Each row is one of 10 crystals of space group P2_1/m that contain selenium, and the columns give its volume per atom and band gap as calculated with LDA using CP2K.

```
crystal    volume per atom (Å³)  band gap (eV)
Al2SeS                   22.452          1.351
Mo2SeS3                  17.666          0.635
Mo2Te3Se                 23.656          0.568
In2SeS                   23.619          0.505
ZrTiSe4                  20.728          0.162
Al6Se7                   20.290          0.000
Ga6Se7                   20.746          0.000
MoSe2                    20.011          0.000
TiMoTeSe3                21.002          0.000
In6Se7                   24.687          0.000
```

Mean band gap: 0.830 eV for the 3 crystals that contain sulfur, 0.104 eV for all others. Sorting by band gap does not sort the crystals by volume per atom in any clear way, so the two seem unrelated in this table. Measured band gaps are usually larger than those calculated with LDA.